Maximum gap near the Fermi level and defect formation energy of phosphorus vacancies: calculated values

For 12 phosphorus vacancies, the maximum gap near the Fermi level and defect formation energy were computed at the PBEsol level with Quantum ESPRESSO 7.5. The values are given in the table.

```
crystal,crystal structure,defect,max. gap near the Fermi level (eV),defect formation energy (eV)
Al2AsP,R3m,"P vacancy, +1.2% biaxial strain in the (0001) plane, cell of 27 atoms",0.986,4.23
CaZn2P2,C2/m,"P vacancy, +1.5% biaxial strain in the (10-10) plane, cell of 29 atoms",0.549,2.97
MgTi2P2O10,P2_1/c,"P vacancy, cell of 29 atoms",1.561,12.49
GaP,R-3m,"P vacancy, cell of 27 atoms",0.479,2.54
Ga4As3P,P-43m,"P vacancy, cell of 31 atoms",0.496,3.48
Ca3PI3,I4_132,"P vacancy, cell of 27 atoms",1.159,4.11
Li8P2BrCl,P2/m,"P vacancy (site 2 of 2), cell of 23 atoms",0.636,3.45
AlInAsP,Pmm2,"P vacancy, cell of 31 atoms",0.654,3.19
LaYP2O8,I-4m2,"P vacancy (site 2 of 2), cell of 35 atoms",2.799,16.40
AlGaInP3,Imm2,"P vacancy (next to 2 Al and 2 Ga), cell of 29 atoms",0.788,3.81
Al3Ga2InP6,Cm,"P vacancy (site 1 of 6), cell of 35 atoms",0.744,2.68
GaAlP2,P3m1,"P vacancy (site 6 of 6), cell of 35 atoms",0.693,3.40
```

Among these crystals, the maximum gap near the Fermi level was largest for the P vacancy in LaYP2O8, with 2.799 eV, and smallest for the P vacancy in GaP, with 0.479 eV. Across the table, the maximum gap near the Fermi level and the defect formation energy mostly increased together. One deviation concerned the P vacancy in Al3Ga2InP6 and the P vacancy in Ga4As3P. Although the P vacancy in Al3Ga2InP6 had the larger maximum gap near the Fermi level, with 0.744 eV against 0.496 eV, its defect formation energy (2.68 eV) was lower than that of the P vacancy in Ga4As3P (3.48 eV).

Only neutral defects were considered, with energies referenced to atoms exchanged with the pure elements.